Poisson's ratio, mean nearest-neighbour distance and transverse speed of sound of crystals that contain zinc

This entry covers 11 crystals that contain zinc. Their Poisson's ratio, mean nearest-neighbour distance and transverse speed of sound were calculated with SevenNet-l3i5, using SevenNet 0.13.0. Unlike the other columns, the mean atomic mass follows directly from the formula.

```json
[
  {"crystal": "Mg5ZnSi2O10 (C2/m)", "Poisson's ratio": 0.291, "mean atomic mass (u)": 22.39, "mean nearest-neighbour distance (Å)": 1.813, "transverse speed of sound (km/s)": 4.435},
  {"crystal": "MgZnSn2O6 (R3)", "Poisson's ratio": 0.324, "mean atomic mass (u)": 42.31, "mean nearest-neighbour distance (Å)": 2.061, "transverse speed of sound (km/s)": 3.083},
  {"crystal": "MgZnAl4Se8 (F-43m)", "Poisson's ratio": 0.324, "mean atomic mass (u)": 59.24, "mean nearest-neighbour distance (Å)": 2.539, "transverse speed of sound (km/s)": 2.466},
  {"crystal": "ZnCd2Te3 (I-4m2)", "Poisson's ratio": 0.334, "mean atomic mass (u)": 112.17, "mean nearest-neighbour distance (Å)": 2.783, "transverse speed of sound (km/s)": 1.604},
  {"crystal": "MgZnSe2 (P3m1)", "Poisson's ratio": 0.342, "mean atomic mass (u)": 61.91, "mean nearest-neighbour distance (Å)": 2.525, "transverse speed of sound (km/s)": 2.055},
  {"crystal": "MgZnSe2 (P6_3mc)", "Poisson's ratio": 0.342, "mean atomic mass (u)": 61.91, "mean nearest-neighbour distance (Å)": 2.514, "transverse speed of sound (km/s)": 2.048},
  {"crystal": "ZnCu2GeTe4 (Aem2)", "Poisson's ratio": 0.347, "mean atomic mass (u)": 96.94, "mean nearest-neighbour distance (Å)": 2.585, "transverse speed of sound (km/s)": 1.643},
  {"crystal": "Zn2PCl (P-6m2)", "Poisson's ratio": 0.384, "mean atomic mass (u)": 49.30, "mean nearest-neighbour distance (Å)": 2.454, "transverse speed of sound (km/s)": 1.859},
  {"crystal": "Zn5CuO6 (P-4m2)", "Poisson's ratio": 0.390, "mean atomic mass (u)": 40.54, "mean nearest-neighbour distance (Å)": 1.997, "transverse speed of sound (km/s)": 2.376},
  {"crystal": "CaZn3O4 (P3m1)", "Poisson's ratio": 0.399, "mean atomic mass (u)": 37.53, "mean nearest-neighbour distance (Å)": 2.035, "transverse speed of sound (km/s)": 2.266},
  {"crystal": "Na6ZnAlSn (C2/m)", "Poisson's ratio": 0.401, "mean atomic mass (u)": 38.78, "mean nearest-neighbour distance (Å)": 2.971, "transverse speed of sound (km/s)": 1.246}
]
```

Of all entries, Mg5ZnSi2O10 shows the highest transverse speed of sound (4.435 km/s). The lowest transverse speed of sound belongs to Na6ZnAlSn (1.246 km/s). Where the mean nearest-neighbour distance is larger, the transverse speed of sound is mostly lower. MgZnAl4Se8 and Zn2PCl do not fit the tendency. The mean nearest-neighbour distance is 2.539 Å for MgZnAl4Se8 and 2.454 Å for Zn2PCl. The transverse speed of sound is 2.466 km/s for MgZnAl4Se8 and 1.859 km/s for Zn2PCl, so the transverse speed of sound of MgZnAl4Se8 is higher. MgZnSn2O6 and Zn5CuO6 form a further exception. MgZnSn2O6 has the larger mean nearest-neighbour distance, 2.061 Å against 1.997 Å, yet its transverse speed of sound is higher, 3.083 km/s against 2.376 km/s. Split the table into the 4 crystals that contain oxygen and the rest. The mean transverse speed of sound is 3.040 km/s for the first group and 1.846 km/s for the second.